Listed below are 7 crystals that contain oxygen together with their band gap, effective electron mass and effective hole mass, each obtained from an AM05 calculation in ABINIT. The band gaps here, obtained with AM05, are likely to be smaller than measured values, as is usual for this method.

| crystal | structure | band gap (eV) | electron mass (mₑ) | hole mass (mₑ) |
|---|---|---|---|---|
| SrCaO2 | R-3m | 3.34 | 0.533 | 0.8 |
| SrO | rock salt | 3.27 | 0.511 | 0.8 |
| SrMgO2 | P4/mmm | 1.89 | 0.276 | 1.0 |
| SnO2 | rutile | 1.00 | 0.188 | 1.4 |
| BeO | wurtzite | 7.61 | 0.600 | 1.0 |
| BaO2 | I4/mmm | 2.06 | 0.555 | 3.1 |
| BaO | rock salt | 1.97 | 0.482 | 1.0 |

As a rule, though not without exceptions, the crystals with a larger effective electron mass are also those with a larger band gap. An exception is BaO2 compared with SrCaO2: although the effective electron mass of BaO2 is larger (0.555 mₑ against 0.533 mₑ), its band gap is smaller (2.06 eV against 3.34 eV). At 7.61 eV, the band gap of BeO exceeds that of every other entry, and at 1.00 eV, the band gap of SnO2 is below all the rest.